The following table holds the electron affinity, band gap and ionisation energy of 19 films with (110) faces. Each value was obtained from a PBE0@PBE calculation in GPAW. The structures used here come from an earlier relaxation with PBEsol.

```
crystal        crystal structure                     film  electron affinity (eV)  band gap (eV)  ionisation energy (eV)
SiTe2(110)                 I-42d                   20.0 Å                   3.997          2.174                    6.17
CaSO4(110)                 F-43m                    9.0 Å                   1.835          6.550                    8.38
K2SiF6(110)                Fm-3m                    5.7 Å                   0.849          9.659                   10.51
In2PN(110)                     –    8 Å, N at the surface                   4.814          0.844                    5.66
CdSe(110)            zinc blende                    8.6 Å                   3.746          2.897                    6.64
In2BN3(110)                    –   11 Å, B at the surface                   5.762          1.384                    7.15
Ta2O5(110)                  Cmmm                    3.7 Å                   2.914          5.439                    8.35
BaTe(110)                      –  10 Å, Ba at the surface                   1.920          2.978                    4.90
Pb3TeSe2(110)             I4/mmm                    9.3 Å                   3.284          1.663                    4.95
NaC(110)                I4_1/acd                    4.7 Å                   0.469          5.497                    5.97
Si2N2O(110)               Cmc2_1                    9.4 Å                   2.172          5.915                    8.09
CsI(110)               CsCl type                    9.6 Å                   0.931          5.051                    5.98
SiS2(110)                  I-42d                   13.3 Å                   3.627          4.263                    7.89
MgCdTe2(110)               I-42d                    9.1 Å                   3.005          3.423                    6.43
RbBr(110)              CsCl type                   17.3 Å                   0.881          5.633                    6.51
In2Ge2O7(110)               C2/m                   10.5 Å                   5.074          4.128                    9.20
ZnSe2(110)                  Pa-3                    4.4 Å                   3.558          2.709                    6.27
GaN(110)             zinc blende                    4.8 Å                   3.682          3.147                    6.83
Rb4HCl3(110)              P4/mmm                    9.7 Å                   0.510          4.455                    4.96
```

The electron affinity and the band gap broadly run in opposite directions. The tendency does not hold for In2Ge2O7(110) and Pb3TeSe2(110). Although the electron affinity is larger for In2Ge2O7(110), at 5.074 eV compared with 3.284 eV, its band gap of 4.128 eV is larger than the 1.663 eV of Pb3TeSe2(110). A further exception appears when Si2N2O(110) is compared with Rb4HCl3(110). Here Si2N2O(110) shows the larger electron affinity (2.172 eV against 0.510 eV). Yet its band gap of 5.915 eV is larger than the 4.455 eV found for Rb4HCl3(110). Averaged over the 3 crystals that contain indium, the electron affinity is 5.217 eV. For the remaining crystals the mean is 2.336 eV.